## Calculated electron affinity, surface energy and ionisation energy of films with (110) faces

For 6 films with (110) faces we calculated the electron affinity, surface energy and ionisation energy with r2SCAN, using the unnamed plane-wave code, and collected the results in the table below.

| crystal | crystal structure | film | electron affinity (eV) | surface energy (J/m²) | ionisation energy (eV) |
|---|---|---|---|---|---|
| LaNbO4(110) | C2/c | 9.8 Å | 1.03 | 1.059 | 5.29 |
| MgO(110) | rock salt | 19.3 Å | 2.08 | 2.482 | 4.83 |
| SrGeF6(110) | Fm-3m | 8.9 Å | 2.57 | 0.597 | 8.13 |
| GaP(110) | zinc blende | 13.6 Å | 4.31 | 0.921 | 5.54 |
| NbVO4(110) | I4_1md | 4.7 Å | 4.77 | 1.084 | 5.63 |
| TaAgS3(110) | Cmcm | 9.7 Å | 5.11 | 0.855 | 5.59 |

The surface energy and the ionisation energy mostly move in opposite directions: a higher surface energy usually comes with a lower ionisation energy. NbVO4(110) and GaP(110) go against this tendency. NbVO4(110) has the higher surface energy of the two (1.084 J/m² against 0.921 J/m²), yet its ionisation energy (5.63 eV) is higher than that of GaP(110) (5.54 eV). Averaging the ionisation energy over the 3 crystals that contain oxygen gives 5.25 eV. The same average over the other crystals gives 6.42 eV.